# Table: formation energy, band gap and mean nearest-neighbour distance of crystals of space group Cmcm

The following table covers 10 crystals of space group Cmcm. It shows their calculated formation energy, band gap and mean nearest-neighbour distance, obtained with r2SCAN in VASP 6.6.1.

| crystal | formation energy (eV/atom) | band gap (eV) | mean nearest-neighbour distance (Å) |
|---|---|---|---|
| Y3NbO7 | -3.69 | 3.3 | 2.09 |
| KTaO3 | -2.68 | 4.7 | 2.03 |
| VGaO4 | -2.36 | 3.5 | 1.75 |
| SrTlI3 | -1.62 | 3.8 | 3.32 |
| Ag2SiO3 | -1.57 | 1.3 | 1.81 |
| Ca2AuN | -0.94 | 0.0 | 2.52 |
| TlGeI3 | -0.62 | 1.9 | 3.10 |
| CaSi | -0.60 | 0.0 | 2.77 |
| Ag2S | -0.13 | 1.5 | 2.44 |
| MgZnAg | 0.01 | 0.0 | 2.62 |

Sorting the rows by formation energy reveals a pattern. Crystals whose formation energy is higher tend to have a band gap that is smaller, though not in every case. The tendency does not hold everywhere. Take Ag2S and Ca2AuN. The formation energy of Ag2S is -0.13 eV/atom and that of Ca2AuN is -0.94 eV/atom, so Ag2S has the higher formation energy. Even so, the band gap of Ag2S is larger than that of Ca2AuN, 1.5 eV compared with 0.0 eV. MgZnAg has the highest formation energy in the table, 0.01 eV/atom. At the other end, Y3NbO7 has the lowest formation energy, -3.69 eV/atom. For the formation energy, a mean of -2.58 eV/atom holds for the 4 crystals that contain oxygen, and a mean of -0.65 eV/atom for the others.